**Computed density and band gap across crystals of space group Cmc2_1**

Below you'll find density and band gap of 20 crystals of space group Cmc2_1, as calculated with PBEsol in the unnamed plane-wave code.

```
crystal    density (g/cm³)  band gap (eV)
CrMo2N3              8.601          0.000
BaCuF4               5.357          0.000
Si3SnC2              4.537          0.000
CuPtAsS2             7.706          0.000
Si2Ge3Sn             4.663          0.145
Ba2PbAs2             6.402          0.206
Ag5PS4               5.973          0.728
Ga3As2P              4.966          0.846
B3Sb2P               5.520          0.858
MgPb2Se2S            6.593          0.934
Ga3AsP2              4.582          0.991
MnS                  3.740          1.136
MgCd2Se3             4.900          1.153
MnTe                 5.227          1.156
Cu2SiS3              4.079          1.206
MnSe                 4.817          1.332
NbAlO4               4.285          2.998
AlB2N3               3.485          4.025
HfSiO4               3.252          4.908
BaMgF4               4.547          6.988
```

There is a tendency for density and band gap to move in opposite directions: where the density is higher, the band gap is usually smaller. Not every crystal follows the trend. For MgPb2Se2S the density is 6.593 g/cm³, higher than the 4.537 g/cm³ of Si3SnC2, and still its band gap (0.934 eV) is larger than that of Si3SnC2 (0.000 eV). Take Ga3AsP2 and BaMgF4: almost equal in density, at 4.582 g/cm³ and 4.547 g/cm³, but clearly apart in band gap, at 0.991 eV and 6.988 eV.